**Calculated mean nearest-neighbour distance, bulk modulus and Young's modulus for crystals of the NiAs type**

This table lists the mean nearest-neighbour distance, bulk modulus and Young's modulus of 7 crystals of the NiAs type. We calculate all values with LDA in VASP.

| crystal | mean nearest-neighbour distance (Å) | bulk modulus (GPa) | Young's modulus (GPa) |
|---|---|---|---|
| SiSn | 2.80 | 72.47 | 67.40 |
| AlP | 2.50 | 113.15 | 133.37 |
| SrO | 2.53 | 100.24 | 134.37 |
| GaN | 2.11 | 236.95 | 171.35 |
| ZrN | 2.27 | 278.04 | 417.94 |
| HfN | 2.27 | 303.44 | 475.19 |
| NbN | 2.21 | 346.74 | 506.05 |

The Young's modulus ranges from 67.40 GPa for SiSn to 506.05 GPa for NbN. As a rule, though not without exceptions, the Young's modulus is higher where the bulk modulus is higher. The tendency does not hold for AlP and SrO. Although AlP has a higher bulk modulus (113.15 GPa, against 100.24 GPa for SrO), its Young's modulus of 133.37 GPa is lower than the 134.37 GPa of SrO. The 4 crystals that contain nitrogen have a mean Young's modulus of 392.63 GPa. The others average 111.71 GPa.